The following table contains the change in volume per atom, distance to the site's neighbours and substitution energy of 9 nitrogen-doped crystals. All values are calculated, using PET-OMat-S in UPET 0.3.1.

```
crystal     crystal structure                                                               defect  change in volume (%)  mean distance to neighbours (Å)  substitution energy (eV)
HfTa3C4                  R-3m     N-doped, +3% biaxial strain in the (111) plane, cell of 32 atoms                −0.106                           2.3396                      −1.2
SiC                      Imm2  N-doped, +2.25% biaxial strain in the (110) plane, cell of 32 atoms                −0.443                           1.9449                      −1.1
CaC2                     C2/c                                            N-doped, cell of 24 atoms                −0.685                           1.1912                      −1.6
TaSiC2                 P6_3mc                                            N-doped, cell of 32 atoms                −0.821                           1.9962                      −1.3
Zr3HfSi4S4               I4mm                                            N-doped, cell of 24 atoms                −2.121                           2.5269                       1.8
Nb3S4                  P6_3/m                                            N-doped, cell of 28 atoms                −2.904                           2.3905                       1.3
Mg2Si            antifluorite                                            N-doped, cell of 24 atoms                −2.952                           2.7468                       0.9
CuAsS                    Pnma                                            N-doped, cell of 24 atoms                −3.759                           1.9321                       1.8
SiGe2Sn3                 P3m1                                            N-doped, cell of 24 atoms                −3.905                           2.2858                       1.4
```

Crystals with a larger change in volume per atom tend to have a lower substitution energy. N-doped HfTa3C4 and N-doped CaC2 run against this tendency. N-doped HfTa3C4 has the larger change in volume per atom of the two (−0.106 % against −0.685 %), yet its substitution energy is higher (−1.2 eV against −1.6 eV). Likewise, N-doped SiC does not follow the tendency when set beside N-doped TaSiC2. Its change in volume per atom is larger (−0.443 % against −0.821 % for N-doped TaSiC2), and yet its substitution energy (−1.1 eV) is higher than that of N-doped TaSiC2 (−1.3 eV). Of the crystals in the table, 4 contain carbon. Their mean substitution energy is −1.3 eV, while that of the other crystals is 1.4 eV. All defects are taken as neutral. Their energies are given for exchange of atoms with the pure elements.